### Calculated surface energy, minimum direct gap and electron affinity of films with (10-10) faces

13 films with (10-10) faces listed. Their surface energy, minimum direct gap and electron affinity were calculated with PBEsol, run in VASP.

```
crystal          crystal structure    film  surface energy (J/m²)  minimum direct gap (eV)  electron affinity (eV)
YF3(10-10)                   P-3m1  17.0 Å                    0.4                      7.3                   1.766
CsMgCl3(10-10)            P6_3/mmc   6.2 Å                    0.1                      5.1                   1.093
MgS(10-10)                wurtzite  13.9 Å                    0.6                      3.2                   3.244
AlN(10-10)                wurtzite   8.1 Å                    2.3                      2.7                   3.132
MgSn2Br6(10-10)              P-31m   6.2 Å                    0.2                      2.4                   3.725
ZnS(10-10)                wurtzite  13.1 Å                    0.5                      2.2                   3.717
GaInS3(10-10)                  R32   3.7 Å                    0.1                      1.9                   4.407
GaAs(10-10)               wurtzite   3.5 Å                    0.5                      1.9                   3.609
Sr2MgH6(10-10)               P-3m1  18.7 Å                    0.7                      1.6                   1.158
CdTe(10-10)               wurtzite   7.9 Å                    0.2                      1.4                   3.909
SnO2(10-10)                 P3_121   7.6 Å                    0.7                      1.4                   5.602
GaSb(10-10)               wurtzite  14.9 Å                    0.5                      0.5                   4.070
InSb(10-10)               wurtzite  15.9 Å                    0.4                      0.4                   4.137
```

Where the electron affinity is larger, the minimum direct gap is mostly smaller. MgSn2Br6(10-10) and Sr2MgH6(10-10) go against this. Electron affinity: 3.725 eV for MgSn2Br6(10-10), 1.158 eV for Sr2MgH6(10-10). Minimum direct gap: 2.4 eV for MgSn2Br6(10-10), 1.6 eV for Sr2MgH6(10-10). So MgSn2Br6(10-10) has the larger electron affinity but the larger minimum direct gap.